## Surface energy and mean nearest-neighbour distance of films with (11-20) faces

The table lists the surface energy and mean nearest-neighbour distance of 14 films with (11-20) faces, calculated with MACE-MPA-0 in MACE 0.3.16.

<table>
<tr><th>crystal</th><th>crystal structure</th><th>film</th><th>surface energy (J/m²)</th><th>mean nearest-neighbour distance (Å)</th></tr>
<tr><td>Ti2CN(11-20)</td><td>R-3m</td><td>9.0 Å</td><td>3.139</td><td>2.058</td></tr>
<tr><td>TiVC2(11-20)</td><td>R-3m</td><td>6.0 Å</td><td>2.934</td><td>2.004</td></tr>
<tr><td>TaNbC2(11-20)</td><td>P-6m2</td><td>3.7 Å</td><td>2.316</td><td>2.064</td></tr>
<tr><td>Ti(11-20)</td><td>hcp</td><td>8.7 Å</td><td>1.876</td><td>2.767</td></tr>
<tr><td>CoNiPd(11-20)</td><td>P3m1</td><td>5.3 Å</td><td>1.787</td><td>2.422</td></tr>
<tr><td>YAl2InN4(11-20)</td><td>P3m1</td><td>5.1 Å</td><td>1.099</td><td>1.933</td></tr>
<tr><td>YAlO3(11-20)</td><td>R-3c</td><td>5.3 Å</td><td>1.027</td><td>1.921</td></tr>
<tr><td>Si3C(11-20)</td><td>R3m</td><td>8.3 Å</td><td>0.940</td><td>1.999</td></tr>
<tr><td>SrAlSi(11-20)</td><td>P-6m2</td><td>4.2 Å</td><td>0.905</td><td>2.712</td></tr>
<tr><td>NbS(11-20)</td><td>NiAs type</td><td>9.8 Å</td><td>0.875</td><td>2.455</td></tr>
<tr><td>Ca2BrN(11-20)</td><td>R-3m</td><td>7.3 Å</td><td>0.755</td><td>2.478</td></tr>
<tr><td>Al2PN(11-20)</td><td>P3m1</td><td>3.4 Å</td><td>0.625</td><td>1.916</td></tr>
<tr><td>Tl2CO(11-20)</td><td>P3m1</td><td>3.8 Å</td><td>0.462</td><td>2.191</td></tr>
<tr><td>Ba2N(11-20)</td><td>R-3m</td><td>3.9 Å</td><td>0.095</td><td>2.543</td></tr>
</table>

No clear relation between the mean nearest-neighbour distance and the surface energy is apparent in this table. Although the mean nearest-neighbour distance of TiVC2(11-20) (2.004 Å) is close to that of Si3C(11-20) (1.999 Å), their surface energy differs markedly: 2.934 J/m² against 0.940 J/m².